For 15 point defects in crystals that contain oxygen, we calculated the distance to the site's neighbours and change in volume per atom with PBE, using VASP. The results are collected in the table that follows.

| crystal | crystal structure | defect | mean distance to neighbours (Å) | change in volume (%) |
|---|---|---|---|---|
| LiSn2BiO6 | R3 | Zn-doped, cell of 40 atoms | 2.026 | -5.32 |
| La2O3 | Ia-3 | Zr-doped, cell of 40 atoms | 2.166 | -2.11 |
| CaCdO2 | P4/mmm | Ga-doped, +3.6% biaxial strain in the (001) plane, cell of 32 atoms | 2.142 | -0.58 |
| ScAl2BiO6 | R3 | Sn-doped, cell of 40 atoms | 2.299 | -0.50 |
| TaAlPb2O6 | P4/mmm | W-doped, cell of 40 atoms | 1.966 | -0.47 |
| Hf2TiVO8 | Pm | In-doped, cell of 24 atoms | 2.137 | -0.32 |
| HfGeO4 | I4_1/a | 12.5% Al | 1.813 | -0.10 |
| YTaO4 | P2/c | 6.25% N | 2.005 | 0.46 |
| Ba2ZrHfO6 | P4/mmm | In-doped, cell of 40 atoms | 2.184 | 1.05 |
| Al2O3 | C2/m | Si-doped, cell of 30 atoms | 1.688 | 1.56 |
| CsAlO2 | Fd-3m | Hg-doped, cell of 32 atoms | 2.194 | 4.42 |
| Ba2ScTaO6 | Amm2 | P-doped, cell of 30 atoms | 2.460 | 4.47 |
| Al2Ga2GeO8 | C2/m | Cd-doped, cell of 26 atoms | 2.221 | 4.75 |
| MgSn2PbO6 | R3 | Cl-doped, cell of 30 atoms | 2.689 | 5.65 |
| Zn2Ni3O8 | P6_3mc | P-doped, cell of 26 atoms | 1.640 | 9.81 |

The largest distance to the site's neighbours belongs to Cl-doped MgSn2PbO6 (2.689 Å), while P-doped Zn2Ni3O8 has the smallest (1.640 Å). There is no evident pattern connecting the change in volume per atom with the distance to the site's neighbours among these crystals.